Ionisation energy, band gap and surface energy of films that contain aluminium: calculated values

The ionisation energy, band gap and surface energy of 19 films that contain aluminium were obtained from r2SCAN calculations performed with GPAW and are collected in the table.

| crystal | crystal structure | film | ionisation energy (eV) | band gap (eV) | surface energy (J/m²) |
|---|---|---|---|---|---|
| Al2Si2O7(001) | C2/c | 13.2 Å | 6.9 | 5.51 | 1.63 |
| Al3Sb2As(010) | Imm2 | 19.1 Å | 5.2 | 0.93 | 0.66 |
| AlSb(11-20) | wurtzite | 13.0 Å | 5.2 | 1.36 | 0.59 |
| AlP(110) | zinc blende | 13.5 Å | 6.0 | 1.43 | 1.04 |
| AlBN2(11-20) | P3m1 | 10.0 Å | 5.2 | 3.11 | 1.00 |
| AlAs(10-10) | wurtzite | 13.9 Å | 5.6 | 1.83 | 0.76 |
| AlGa2Sb3(100) | Imm2 | 6.5 Å | 4.9 | 0.30 | 0.63 |
| AlSiP3(001) | Pnma | 6.1 Å | 5.3 | 1.42 | 0.48 |
| Al3AsPN(010) | Imm2 | 3.7 Å | 5.1 | 1.62 | 0.72 |
| Al2GaSb3(11-20) | P3m1 | 8.7 Å | 5.0 | 0.99 | 0.62 |
| Al2O3(11-20) | R3m | 10.6 Å | 7.0 | 4.18 | 1.65 |
| AlGa2As3(010) | Cmc2_1 | 6.9 Å | 5.4 | 1.69 | 0.65 |
| Al4AsP3(010) | Cm | 5.9 Å | 5.7 | 0.66 | 1.04 |
| GaAlAs2(11-20) | R3m | 8.1 Å | 5.5 | 1.43 | 0.78 |
| InAlN2(11-20) | P3m1 | 8.3 Å | 5.4 | 1.11 | 1.51 |
| Al4GeO8(001) | C2/m | 15.1 Å | 6.9 | 2.78 | 1.69 |
| Al3Ga2Sb5(100) | Imm2 | 8.7 Å | 5.0 | 0.99 | 0.62 |
| AlInAs2(11-20) | R3m | 4.2 Å | 5.7 | 2.10 | 0.55 |
| AlIn2Sb3(11-20) | P3m1 | 6.8 Å | 5.0 | 0.44 | 0.52 |

Among the crystals listed, the band gap is largest for Al2Si2O7(001), at 5.51 eV, and smallest for AlGa2Sb3(100), at 0.30 eV. Where the band gap is larger, the ionisation energy is mostly higher too. A departure from this tendency is seen for Al3AsPN(010) and Al4AsP3(010). Although the band gap of Al3AsPN(010) (1.62 eV) is larger than that of Al4AsP3(010) (0.66 eV), its ionisation energy is lower, at 5.1 eV against 5.7 eV. A further exception is observed for AlBN2(11-20) and AlP(110): the band gap of AlBN2(11-20) is larger (3.11 eV against 1.43 eV), but its ionisation energy is lower than that of AlP(110) (5.2 eV against 6.0 eV). The mean band gap is 4.16 eV for the 3 crystals that contain oxygen and 1.34 eV for those that do not.